For 9 crystals of space group R3m that contain sulfur, we collect here the band gaps as obtained from PBE+D3(BJ) calculations carried out in GPAW. The structures used here had previously been relaxed with PBEsol. The mean atomic mass listed in the table follows from the formula alone and was not computed.

| crystal | mean atomic mass (u) | band gap (eV) |
|---|---|---|
| MgSO | 24.1 | 0.00 |
| LiGaS2 | 35.2 | 0.82 |
| MgAlGa3CdS8 | 45.0 | 1.57 |
| BeCdSeS | 58.1 | 1.97 |
| ZnCdSeS | 72.2 | 0.69 |
| K2SI3Br3 | 81.2 | 0.58 |
| Cd2SeS | 84.0 | 0.76 |
| CsKSI3Br3 | 91.6 | 0.70 |
| Cs2SI3Br3 | 102.0 | 0.83 |

Knowing the mean atomic mass of a crystal in this set says little about its band gap. The mean band gap is 1.25 eV among the 4 crystals that contain cadmium and 0.59 eV among the remaining ones. The largest band gap in the table belongs to BeCdSeS (1.97 eV), and the smallest to MgSO (0.00 eV).